Using the unnamed code at the PBEsol level, we obtained the minimum optical phonon frequency and electronic permittivity of 9 crystals of space group C2/c, as listed below. The mean atomic mass is not a calculated quantity but follows directly from the chemical formula.

<table>
<tr><th>crystal</th><th>mean atomic mass (u)</th><th>min. optical phonon at Γ (cm⁻¹)</th><th>electronic relative permittivity</th></tr>
<tr><td>CaMgSi2O6</td><td>22</td><td>109.7</td><td>3.058</td></tr>
<tr><td>CaCdSi2O6</td><td>30</td><td>74.6</td><td>3.292</td></tr>
<tr><td>CaZnSi2O6</td><td>26</td><td>103.6</td><td>3.307</td></tr>
<tr><td>YTaO4</td><td>56</td><td>115.5</td><td>4.700</td></tr>
<tr><td>YNbO4</td><td>41</td><td>134.1</td><td>4.923</td></tr>
<tr><td>LaNbO4</td><td>49</td><td>111.3</td><td>4.931</td></tr>
<tr><td>Ta2O5</td><td>63</td><td>82.3</td><td>5.664</td></tr>
<tr><td>Ca2VN3</td><td>29</td><td>78.9</td><td>7.074</td></tr>
<tr><td>BiO2</td><td>80</td><td>51.5</td><td>7.425</td></tr>
</table>

The electronic permittivity ranges from 3.058 for CaMgSi2O6 to 7.425 for BiO2. Crystals with a higher mean atomic mass tend to have a higher electronic permittivity as well. For YTaO4 and Ca2VN3, the trend does not hold: the mean atomic mass is 56 u for YTaO4 and 29 u for Ca2VN3, whereas the electronic permittivity is 4.700 and 7.074, respectively, so the electronic permittivity of YTaO4 is lower. Separating the 3 crystals that contain silicon from the rest gives mean electronic permittivities of 3.219 and 5.786, respectively.